**Outward shift of the neighbours and maximum shift of a host atom of oxygen vacancies in crystals that contain oxygen**

For 8 oxygen vacancies in crystals that contain oxygen, the outward shift of the neighbours and maximum shift of a host atom given here were calculated with SevenNet-0+D3(BJ), using SevenNet.

| crystal | crystal structure | defect | mean outward shift of neighbours (Å) | max. shift of a host atom (Å) |
|---|---|---|---|---|
| ZrO2 | P2_1/c | O vacancy (4-fold site), cell of 23 atoms | 0.01 | 0.094 |
| La4Y2O9 | C2/m | O vacancy (site 5 of 5), cell of 29 atoms | 0.00 | 0.192 |
| Zr2SiGeO8 | I-4 | O vacancy (next to 1 Si), cell of 23 atoms | -0.19 | 0.196 |
| SrSO3 | P2_1/m | O vacancy (site 1 of 2), cell of 29 atoms | -0.20 | 0.233 |
| CdMoSnO6 | P312 | O vacancy, cell of 26 atoms | 0.22 | 0.271 |
| LiTaO3 | R3c | O vacancy, cell of 39 atoms | 0.16 | 0.276 |
| HfSnO4 | Cm | O vacancy (site 2 of 8), cell of 35 atoms | 0.14 | 0.347 |
| K4Br2O | I4/mmm | O vacancy, cell of 34 atoms | 0.23 | 0.502 |

The maximum shift of a host atom ranges from 0.094 Å for the O vacancy in ZrO2 to 0.502 Å for the O vacancy in K4Br2O. In general, the maximum shift of a host atom tends to be larger where the outward shift of the neighbours is larger, though not in every case. Not every pair follows the pattern. For the O vacancy in ZrO2 and the O vacancy in SrSO3, the outward shifts of the neighbours are 0.01 Å and -0.20 Å, so the O vacancy in ZrO2 has the larger outward shift of the neighbours, yet the maximum shifts of a host atom are 0.094 Å and 0.233 Å, and the maximum shift of a host atom of the O vacancy in ZrO2 is the smaller one.